Calculated elastic constant C33 and Poisson's ratio of crystals of space group P4/mmm

The table below lists the elastic constant C33 and Poisson's ratio of 14 crystals of space group P4/mmm, calculated with PET-OMat-S in UPET 0.3.1.

| crystal | C33 (GPa) | Poisson's ratio |
|---|---|---|
| YScN2 | 340.5 | 0.1949 |
| FeNiAu2 | 159.3 | 0.3898 |
| FeCu | 226.5 | 0.3181 |
| CsYZr2O6 | 326.8 | 0.2970 |
| Ta2SiN | 449.9 | 0.3541 |
| HfZn2Ge | 121.6 | 0.2958 |
| MnAl | 197.4 | 0.2320 |
| TiGaRu2 | 326.9 | 0.3073 |
| CoNiSn2 | 124.5 | 0.4626 |
| V2SiN | 366.2 | 0.3358 |
| PtGeTeSe | 178.3 | 0.3291 |
| FeCo6Sb | 175.1 | 0.2458 |
| LaInN2 | 189.0 | 0.2856 |
| Mn2NiAu | 196.9 | 0.3571 |

The Poisson's ratio ranges from 0.1949 for YScN2 up to 0.4626 for CoNiSn2. In this table, elastic constant C33 and Poisson's ratio show no clear relation. MnAl and Mn2NiAu have nearly the same elastic constant C33 (197.4 GPa and 196.9 GPa), but their Poisson's ratio differs clearly: 0.2320 against 0.3571. Take the 3 crystals that contain nickel. Their mean Poisson's ratio is 0.4032, against 0.2905 for the others.